Density, degree of spin polarisation near the Fermi level and volume per atom of crystals that contain nickel

Consider the 6 crystals that contain nickel in the table below, whose density, degree of spin polarisation near the Fermi level and volume per atom have been obtained from HISS calculations run in the unnamed plane-wave code.

| crystal | structure | density (g/cm³) | degree of spin polarisation (%) | volume per atom (Å³) |
|---|---|---|---|---|
| NiAgO2 | R-3m | 7.23 | 100.0 | 11.4 |
| CoNi | CsCl type | 8.53 | 66.7 | 11.4 |
| FeNi3 | Cu3Au type | 8.58 | 74.8 | 11.2 |
| CoNi3 | Cu3Au type | 8.80 | 48.9 | 11.1 |
| CoNiPd4Sn2 | Pmmm | 10.71 | 4.9 | 15.1 |
| Fe2NiPt5 | I4/mmm | 16.51 | 11.1 | 14.4 |

The density and the degree of spin polarisation near the Fermi level tend to move in opposite directions: where the density is higher, the degree of spin polarisation near the Fermi level is usually lower. FeNi3 and CoNi go against this tendency. FeNi3 has the higher density (8.58 g/cm³ against 8.53 g/cm³), yet its degree of spin polarisation near the Fermi level is higher: 74.8 % against 66.7 %.